For 19 films with (100) faces we calculated the band gap and ionisation energy with PBEsol, using VASP. The results are collected in the table below.

```json
[
  {"crystal": "Sc2AlN3(100)", "crystal structure": "Cmc2_1", "film": "10.6 Å", "band gap (eV)": 0.914, "ionisation energy (eV)": 2.8},
  {"crystal": "Sc2Al2InN5(100)", "crystal structure": "C2/m", "film": "17.6 Å", "band gap (eV)": 0.478, "ionisation energy (eV)": 4.0},
  {"crystal": "Sn4PbSe5(100)", "crystal structure": "I4/mmm", "film": "4.2 Å", "band gap (eV)": 1.150, "ionisation energy (eV)": 4.7},
  {"crystal": "Na3LiAgBr2Cl3(100)", "crystal structure": "Imm2", "film": "6.0 Å", "band gap (eV)": 1.354, "ionisation energy (eV)": 4.9},
  {"crystal": "AlGaInAs3(100)", "crystal structure": "Imm2", "film": "8.2 Å", "band gap (eV)": 0.899, "ionisation energy (eV)": 5.0},
  {"crystal": "Al3Ga2As3P2(100)", "crystal structure": "Imm2", "film": "7.9 Å", "band gap (eV)": 0.997, "ionisation energy (eV)": 5.3},
  {"crystal": "Si3GeC2(100)", "crystal structure": "Imm2", "film": "9.4 Å", "band gap (eV)": 0.507, "ionisation energy (eV)": 5.3},
  {"crystal": "AlGa2P3(100)", "crystal structure": "C2", "film": "5.8 Å", "band gap (eV)": 0.372, "ionisation energy (eV)": 5.5},
  {"crystal": "Cd3Te2Se(100)", "crystal structure": "Imm2", "film": "4.5 Å", "band gap (eV)": 1.969, "ionisation energy (eV)": 5.5},
  {"crystal": "LiGaO2(100)", "crystal structure": "Pna2_1", "film": "13.5 Å", "band gap (eV)": 1.980, "ionisation energy (eV)": 5.7},
  {"crystal": "BaPbO3(100)", "crystal structure": "I4/mcm", "film": "9.0 Å", "band gap (eV)": 0.421, "ionisation energy (eV)": 6.0},
  {"crystal": "LiAlBr4(100)", "crystal structure": "Cmmm", "film": "12.6 Å", "band gap (eV)": 0.551, "ionisation energy (eV)": 6.2},
  {"crystal": "LaYV2O8(100)", "crystal structure": "I-4m2", "film": "3.6 Å", "band gap (eV)": 3.303, "ionisation energy (eV)": 6.9},
  {"crystal": "AlGaO3(100)", "crystal structure": "C2/m", "film": "5.9 Å", "band gap (eV)": 3.192, "ionisation energy (eV)": 7.2},
  {"crystal": "CdSO4(100)", "crystal structure": "Pmn2_1", "film": "13.0 Å", "band gap (eV)": 2.953, "ionisation energy (eV)": 7.7},
  {"crystal": "TaAlO4(100)", "crystal structure": "C2/m", "film": "5.8 Å", "band gap (eV)": 4.358, "ionisation energy (eV)": 7.7},
  {"crystal": "TiO2(100)", "crystal structure": "Pbcn", "film": "6.8 Å", "band gap (eV)": 2.548, "ionisation energy (eV)": 7.8},
  {"crystal": "SiGeO4(100)", "crystal structure": "Pmn2_1", "film": "5.6 Å", "band gap (eV)": 2.760, "ionisation energy (eV)": 8.1},
  {"crystal": "GaPO4(100)", "crystal structure": "I-4", "film": "9.9 Å", "band gap (eV)": 3.249, "ionisation energy (eV)": 8.5}
]
```

The ionisation energy spans a range from 2.8 eV for Sc2AlN3(100) up to 8.5 eV for GaPO4(100). In most rows, a larger band gap is paired with a higher ionisation energy. Treat this as a tendency, not a rule.

A counterexample: Sn4PbSe5(100) (band gap 1.150 eV, ionisation energy 4.7 eV) and BaPbO3(100) (band gap 0.421 eV, ionisation energy 6.0 eV). The band gap of Sn4PbSe5(100) is larger, yet its ionisation energy is lower. For the 9 crystals that contain oxygen, the mean ionisation energy comes to 7.3 eV. For all others it comes to 4.9 eV.